# Crystals of space group R32: net spin moment per atom and formation energy

GPAW calculations with PBEsol supplied the net spin moment per atom and formation energy of the 10 crystals of space group R32 tabulated below. Only the formula is needed for the mean atomic mass, which is therefore not a result of the calculations.

```
crystal	mean atomic mass (u)	net moment per atom (μB)	formation energy (eV/atom)
V2In3As3	84	0.534	0.169
V2Ga3As3	67	0.174	-0.044
V2Al3As3	51	0.284	-0.055
CoSnO3	45	0.604	-1.217
MnSnO3	44	0.990	-1.492
LaRu2SbO6	56	0.194	-1.530
CrFeO3	31	0.000	-1.613
VFeO3	31	0.943	-1.779
BaHfFe2O6	52	0.608	-2.039
VAlO3	25	0.400	-2.613
```

Of the crystals listed, MnSnO3 has the largest net spin moment per atom, 0.990 μB, and CrFeO3 the smallest, 0.000 μB. The net spin moment per atom gives little guide to the formation energy here. Replacing one element by the next in its group gives no steady trend in net spin moment per atom: V2Al3As3 0.284 μB, V2Ga3As3 0.174 μB, V2In3As3 0.534 μB.